Results for crystals that contain nickel, minimum optical phonon frequency, elastic constant C44 and longitudinal speed of sound

The table below lists the minimum optical phonon frequency, elastic constant C44 and longitudinal speed of sound of 15 crystals that contain nickel, all calculated with PET-OMat-S in UPET.

```
crystal              min. optical phonon at Γ (cm⁻¹)  C44 (GPa)  longitudinal speed of sound (km/s)
In4Ni (I4_1/a)                                 36.58      14.84                               3.147
Ni3CuAu2Sn6 (P-3m1)                            42.70      47.32                               3.847
MnFe7CoNi5 (P4mm)                              48.11     119.60                               5.414
Ni6SiS2 (I4mm)                                 53.29      68.40                               5.857
Ni2AuPtSi2 (P3m1)                              75.45      39.79                               4.214
CoNi2Pd (R3m)                                  82.30      71.58                               5.516
NiIrSi4 (R-3m)                                 86.07      37.32                               5.394
Al3Ni4Sn (Im-3m)                               86.36      92.44                               5.704
TaNi6W (P-6m2)                                 94.81      75.03                               5.407
CoNiRu2 (R-3m)                                 95.88     118.40                               6.066
Ba2NiB6O12 (R-3)                               98.79      19.35                               5.246
Al3NiCu2 (P-3m1)                              103.05      41.32                               5.765
CoNi2Cu2 (I4/mmm)                             112.85     106.07                               5.474
Al4Co3Ni (R3)                                 133.72      75.17                               6.491
MgNi2O3 (P-3m1)                               157.93     103.13                               7.448
```

Crystals with a higher minimum optical phonon frequency tend to have a higher longitudinal speed of sound as well, though the trend is not strict. One pair that goes against the trend is Ba2NiB6O12 and Ni6SiS2. The minimum optical phonon frequency is 98.79 cm⁻¹ for Ba2NiB6O12 and 53.29 cm⁻¹ for Ni6SiS2, while the longitudinal speed of sound is 5.246 km/s and 5.857 km/s, so the longitudinal speed of sound of Ba2NiB6O12 is lower despite its higher minimum optical phonon frequency. Looking at the minimum optical phonon frequency, the extremes are MgNi2O3 at 157.93 cm⁻¹ and In4Ni at 36.58 cm⁻¹. As with any calculation of this kind, it remains open whether all of these crystals can be made, and some of them exist only on paper.